**Band gap and volume per atom: crystals of space group Pm**

We calculated the band gap and volume per atom of 11 crystals of space group Pm with rev-vdW-DF2, using Quantum ESPRESSO 7.5. The table collects the results. The column with the mean atomic mass needs no calculation. The formula fixes it.

<table>
<tr><th>crystal</th><th>band gap (eV)</th><th>mean atomic mass (u)</th><th>volume per atom (Å³)</th></tr>
<tr><td>Re2W2Te7Se</td><td>0.00</td><td>142.7</td><td>25.4</td></tr>
<tr><td>Sc3Ge2BiTe8</td><td>0.00</td><td>107.9</td><td>30.0</td></tr>
<tr><td>NbFeTe4</td><td>0.00</td><td>109.9</td><td>24.8</td></tr>
<tr><td>HfSnTe2Se2</td><td>0.00</td><td>118.4</td><td>29.3</td></tr>
<tr><td>YVS6</td><td>0.00</td><td>41.5</td><td>19.9</td></tr>
<tr><td>Sn4Te2Se3S2O</td><td>0.00</td><td>87.3</td><td>25.5</td></tr>
<tr><td>ZrTeS2</td><td>0.00</td><td>70.7</td><td>23.5</td></tr>
<tr><td>Ge2Sn2TeS3</td><td>0.39</td><td>75.8</td><td>25.1</td></tr>
<tr><td>Ge2Bi3SbTe8</td><td>0.45</td><td>136.8</td><td>32.1</td></tr>
<tr><td>W2SeS3</td><td>0.97</td><td>90.5</td><td>18.7</td></tr>
<tr><td>Al3B5N8</td><td>2.17</td><td>15.4</td><td>10.7</td></tr>
</table>

The volume per atom ranges from 10.7 Å³ for Al3B5N8 up to 32.1 Å³ for Ge2Bi3SbTe8. Crystals with a larger volume per atom mostly have a higher mean atomic mass too. Sc3Ge2BiTe8 and Re2W2Te7Se go against this. Sc3Ge2BiTe8 has the larger volume per atom, 30.0 Å³ to 25.4 Å³, while its mean atomic mass of 107.9 u is lower than the 142.7 u of Re2W2Te7Se. The volume per atom of Re2W2Te7Se is 25.4 Å³, that of Sn4Te2Se3S2O 25.5 Å³, close to each other. Yet the mean atomic mass is 142.7 u for Re2W2Te7Se and 87.3 u for Sn4Te2Se3S2O.